# Films that contain indium: minimum direct gap, surface energy and electron affinity

Calculations with PBE+D3(BJ) in CP2K give the minimum direct gap, surface energy and electron affinity of the 6 films that contain indium shown in the table.

```
crystal               crystal structure    film  minimum direct gap (eV)  surface energy (J/m²)  electron affinity (eV)
In5SbAs2P2(100)                    Imm2   4.4 Å                      1.5                    0.6                     3.5
In2O3(0001)                        R-3c   7.3 Å                      1.5                    1.3                     5.3
InP(110)                    zinc blende  12.6 Å                      1.1                    0.8                     4.2
InAs(110)                   zinc blende   8.6 Å                      0.8                    0.6                     4.1
AlGa2In3As3P3(10-10)               P31m  18.5 Å                      0.7                    0.6                     3.9
InN(11-20)                     wurtzite   7.1 Å                      0.6                    1.5                     4.9
```

The mean surface energy is 0.6 J/m² for the 3 crystals that contain arsenic and 1.2 J/m² for the remainder. Electron affinity and surface energy tend to rise together, a larger electron affinity mostly going with a higher surface energy. The tendency does not hold for In2O3(0001) and InN(11-20): the electron affinity of In2O3(0001) is larger (5.3 eV against 4.9 eV), while its surface energy is lower (1.3 J/m² against 1.5 J/m²).